Calculated values: density of states near the Fermi level, mean nearest-neighbour distance and maximum zone-centre phonon frequency without LO shift of crystals of space group P6/mmm

Listed here are the density of states near the Fermi level, mean nearest-neighbour distance and maximum zone-centre phonon frequency without LO shift of 15 crystals of space group P6/mmm. Each value was computed with r2SCAN in the unnamed code.

| crystal | DOS within 0.2 eV of the Fermi level (states/eV per atom) | mean nearest-neighbour distance (Å) | max. phonon at Γ, no LO shift (cm⁻¹) |
|---|---|---|---|
| VB2 | 0.4 | 1.912 | 935.94 |
| ZrB2 | 0.1 | 2.069 | 776.33 |
| MgB2 | 0.2 | 2.012 | 709.71 |
| ZrCo3B2 | 0.5 | 2.175 | 659.35 |
| YB2 | 0.3 | 2.175 | 603.50 |
| ThAl2 | 0.2 | 2.793 | 397.28 |
| InFe | 0.5 | 2.686 | 278.06 |
| FeSn | 0.5 | 2.678 | 265.16 |
| TiCu2 | 0.7 | 2.466 | 244.44 |
| LaCu2 | 0.6 | 2.704 | 181.70 |
| NbAu2 | 0.3 | 2.709 | 170.28 |
| Zr | 0.9 | 2.992 | 156.89 |
| ThAu2 | 0.6 | 2.918 | 144.67 |
| ThCd2 | 0.8 | 3.083 | 143.12 |
| NaHg2 | 0.3 | 3.039 | 122.12 |

In general, the higher the maximum zone-centre phonon frequency without LO shift, the smaller the mean nearest-neighbour distance. An exception is ThAl2. It has a higher maximum zone-centre phonon frequency without LO shift than TiCu2 (397.28 cm⁻¹ and 244.44 cm⁻¹), yet a larger mean nearest-neighbour distance (2.793 Å and 2.466 Å).